The band gaps below were calculated for 14 crystals of space group Cm with PBE, using CP2K 2026.2. All crystal structures had first been relaxed with r2SCAN. The mean atomic mass is not a calculated result. It follows from the formula.

| crystal | band gap (eV) | mean atomic mass (u) |
|---|---|---|
| Cd3Te2S | 0.28 | 104.08 |
| YAl4InN6 | 2.40 | 32.97 |
| GaAlP2 | 0.75 | 39.66 |
| MgSiO3 | 1.53 | 20.08 |
| Ta5NbC2N4 | 0.00 | 89.81 |
| LaY5Al2O12 | 4.47 | 41.47 |
| GaAlSb2 | 0.59 | 85.06 |
| Al6As3P2N | 0.37 | 38.55 |
| Nb3W3C5 | 0.00 | 80.94 |
| Ge2Sb2Te4Se | 0.24 | 108.68 |
| GaAlAs2 | 1.01 | 61.64 |
| LaLu5Al2O12 | 4.04 | 62.99 |
| Hf3W3C5 | 0.00 | 104.28 |
| TaNbW2As8 | 0.00 | 103.41 |

Crystals with a larger band gap mostly have a lower mean atomic mass. Against this tendency, the band gap of LaLu5Al2O12 exceeds that of Al6As3P2N (4.04 eV against 0.37 eV), while its mean atomic mass is higher: 62.99 u against 38.55 u. Cd3Te2S and Nb3W3C5 are another exception. Cd3Te2S has the larger band gap (0.28 eV against 0.00 eV), yet its mean atomic mass is higher than that of Nb3W3C5 (104.08 u against 80.94 u). Mean band gap: 3.35 eV for the 3 crystals that contain oxygen, 0.51 eV for the rest. Replacing one element by its heavier group neighbours gives no steady trend in band gap: GaAlP2 0.75 eV, GaAlAs2 1.01 eV, GaAlSb2 0.59 eV. Band gaps from PBE are usually smaller than measured ones.